This table gathers calculated net spin moment per atom and band gap for 8 crystals of four elements. The calculations were done in VASP with HSE06. The calculations start from structures that had already been relaxed with PBE.

```
crystal            net moment per atom (μB)  band gap (eV)
VIn2CS (P-6m2)                         0.20           0.00
ScMn2BiO6 (R3)                         0.80           0.66
Sr2TiRuO6 (I4/m)                       0.20           0.00
Mn2Cd4Te3Se3 (Pm)                      0.83           1.27
MnH4Br2O2 (C2/m)                       0.56           4.45
V3MnAg2O8 (R3m)                        0.57           1.88
LiFePO4 (I-4)                          0.57           3.71
AlFeAsN (P3m1)                         1.11           0.00
```

For these crystals, the band gap and the net spin moment per atom seem to vary independently of each other.